For 10 films with (001) faces, the ionisation energy, minimum direct gap and electron affinity given below were obtained from PBEsol calculations performed with VASP.

| crystal | crystal structure | film | ionisation energy (eV) | minimum direct gap (eV) | electron affinity (eV) |
|---|---|---|---|---|---|
| LiAgF4(001) | P2_1/c | 12.1 Å | 8.4 | 0.573 | 7.9 |
| CsAgCl2(001) | – | 11 Å, Ag at the surface | 5.4 | 2.706 | 2.7 |
| LuAgSe2(001) | P2_12_12_1 | 6.7 Å | 6.1 | 2.272 | 4.0 |
| Si(001) | diamond | 16.3 Å, H-capped | 4.8 | 0.798 | 4.0 |
| Bi2O3(001) | P-42_1c | 8.3 Å | 6.3 | 1.774 | 4.5 |
| TiO2(001) | – | 7 Å, Ti at the surface | 5.7 | 1.630 | 4.2 |
| Mg4ZnO5(001) | Immm | 22.4 Å | 4.6 | 1.912 | 2.7 |
| ZnSi2SnO6(001) | C2/c | 5.1 Å | 6.8 | 4.015 | 2.8 |
| CsCl(001) | rock salt | 13.8 Å | 5.8 | 4.734 | 1.1 |
| C(001) | Ia-3 | 6.7 Å, H-capped | 3.6 | 2.605 | 1.0 |

For most of the crystals, a larger minimum direct gap goes together with a smaller electron affinity. One departure from the trend involves Bi2O3(001) and Si(001): Bi2O3(001) has the larger minimum direct gap of the two (1.774 eV versus 0.798 eV) but the larger electron affinity (4.5 eV versus 4.0 eV). The minimum direct gap ranges from 0.573 eV for LiAgF4(001) to 4.734 eV for CsCl(001).